**Calculated density and lattice parameter a of crystals of the CsCl type that contain rhodium**

Each row is one of 7 crystals of the CsCl type that contain rhodium. The columns give the density and lattice parameter a. These were calculated in GPAW with SCAN.

```
crystal  density (g/cm³)  a (Å)
InRh                11.1   3.20
FeRh                 9.9   2.99
MnRh                 9.5   3.02
TiRh                 8.5   3.09
AlRh                 8.2   2.97
YRh                  8.0   3.41
MgRh                 7.2   3.08
```

No clear tendency connects the lattice parameter a with the density in these crystals.